**Poisson's ratio and minimum optical phonon frequency of crystals that contain molybdenum**

The table holds calculated Poisson's ratio and minimum optical phonon frequency. It covers 11 crystals that contain molybdenum. The calculations used SevenNet-l3i5+D3(BJ) in SevenNet 0.13.0.

| crystal | structure | Poisson's ratio | min. optical phonon at Γ (cm⁻¹) |
|---|---|---|---|
| W2Mo2SeS7 | P3m1 | 0.3004 | 13 |
| Mo4Te3SeS4 | Cm | 0.3577 | 13 |
| Mo4SeS7 | P3m1 | 0.3145 | 14 |
| W3MoTe2Se6 | Pm | 0.3405 | 14 |
| Mo4TeSe6S | Pm | 0.3331 | 15 |
| WMoTeSe3 | C2/m | 0.3226 | 17 |
| MoS2 | P6_3/mmc | 0.3062 | 25 |
| W3MoSe2S6 | Cm | 0.2932 | 56 |
| WMo3S8 | Pm | 0.2908 | 68 |
| WMo2Se3S3 | Cm | 0.2914 | 81 |
| MoS2 | R3m | 0.2956 | 249 |

The Poisson's ratio ranges from 0.2908 for WMo3S8 to 0.3577 for Mo4Te3SeS4. There is a negative tendency. Where the Poisson's ratio is higher, the minimum optical phonon frequency is mostly lower. Not every pair fits. For Mo4TeSe6S the Poisson's ratio is 0.3331 and the minimum optical phonon frequency is 15 cm⁻¹. For W2Mo2SeS7 they are 0.3004 and 13 cm⁻¹. The minimum optical phonon frequency of Mo4TeSe6S is higher, although its Poisson's ratio is higher.

The calculations describe each crystal but not its preparation. Some of these crystals are purely theoretical.